The maximum zone-centre phonon frequency without LO shift, elastic constant C12 and transverse speed of sound of 6 crystals of three elements were calculated with MACE-MPA-0 by means of MACE. The values are reported in the table below.

\begin{tabular}{lrrr}
\hline
crystal & max. phonon at Γ, no LO shift (cm⁻¹) & C12 (GPa) & transverse speed of sound (km/s) \\
\hline
ZnSiBi2 (P4/mmm) & 97.65 & 47.61 & 0.866 \\
Nb6InSn (Pm-3) & 119.51 & 81.21 & 2.679 \\
Al2Fe3Mo3 (R-3m) & 303.05 & 144.95 & 2.420 \\
TiCo4W (R-3m) & 366.55 & 157.65 & 2.828 \\
InB3N4 (P-43m) & 1005.08 & 159.58 & 4.374 \\
Fe2Ni3Pt3 (P4mm) & 241.42 & 171.43 & 2.662 \\
\hline
\end{tabular}

The transverse speed of sound tends to be higher where the maximum zone-centre phonon frequency without LO shift is higher. Comparison of Al2Fe3Mo3 with Nb6InSn shows a departure from this pattern. The maximum zone-centre phonon frequency without LO shift of Al2Fe3Mo3 is higher (303.05 cm⁻¹ compared with 119.51 cm⁻¹), whereas its transverse speed of sound is lower (2.420 km/s compared with 2.679 km/s). The values of the maximum zone-centre phonon frequency without LO shift extend from 97.65 cm⁻¹, obtained for ZnSiBi2, up to 1005.08 cm⁻¹, obtained for InB3N4.